## Distance to the site's neighbours, maximum gap near the Fermi level and change in volume per atom calculated for point defects in crystals that contain oxygen

In this example, 9 point defects in crystals that contain oxygen are compared. Their distance to the site's neighbours, maximum gap near the Fermi level and change in volume per atom were calculated with r2SCAN+rVV10, using the unnamed plane-wave code.

```
crystal     crystal structure                      defect  mean distance to neighbours (Å)  max. gap near the Fermi level (eV)  change in volume (%)
Ta2O5                    Pmmn                    12.5% Cr                            1.883                                 1.1                −2.097
K2Al2Sb2O7              P-3m1  Sn-doped, cell of 26 atoms                            1.955                                 2.3                 1.063
Ca2SnO4                  Pbam  Ge-doped, cell of 56 atoms                            1.966                                 3.5                −1.198
ScVO4                I4_1/amd   S-doped, cell of 36 atoms                            2.040                                 2.2                 3.254
Ti3PbO8                  Cmmm  Sc-doped, cell of 48 atoms                            2.091                                 1.5                −0.761
In2O3                     R3m  Ce-doped, cell of 35 atoms                            2.173                                 1.3                 2.200
TiO2                   rutile                    6.25% La                            2.310                                 2.3                 3.965
TaNO                   P2_1/c                     12.5% P                            2.349                                 1.6                 5.453
Na2HfZnO4                C2/m                    16.7% La                            2.349                                 3.6                 2.776
```

In general, the change in volume per atom tends to be larger where the distance to the site's neighbours is larger. This is a tendency, not a strict rule. The trend does not hold everywhere. Compared with S-doped ScVO4, Ce-doped In2O3 has a larger distance to the site's neighbours (2.173 Å against 2.040 Å), but its change in volume per atom is smaller (2.200 % against 3.254 %).